I calculated the lattice parameter c, volume per atom and formation energy for 9 crystals of space group P4/nmm that contain chlorine with MACE-MPA-0, using MACE, and put the results in the table below.

| crystal | c (Å) | volume per atom (Å³) | formation energy (eV/atom) |
|---|---|---|---|
| BaMgBiCl | 8.969 | 37.077 | −1.16 |
| CsCuCl2 | 9.668 | 28.745 | −1.25 |
| BaMgPCl | 8.857 | 26.757 | −1.33 |
| CsAgCl2 | 10.122 | 33.596 | −1.34 |
| BaMgAsCl | 8.875 | 28.892 | −1.34 |
| BaHCl | 7.357 | 23.652 | −1.68 |
| CsLiCl2 | 9.679 | 29.550 | −2.00 |
| YClO | 6.397 | 16.884 | −3.20 |
| LaClO | 6.915 | 19.566 | −3.33 |

Broadly, the crystals with a larger volume per atom are the ones with a larger lattice parameter c, though there are exceptions. A case that breaks the pattern is BaMgBiCl. Its volume per atom is larger than that of CsLiCl2 (37.077 Å³ vs. 29.550 Å³), and still its lattice parameter c is smaller, 8.969 Å against 9.679 Å for CsLiCl2. The 3 crystals that contain caesium have a mean lattice parameter c of 9.823 Å. The rest come to 7.895 Å. The lattice parameter c ranges from 6.397 Å for YClO up to 10.122 Å for CsAgCl2.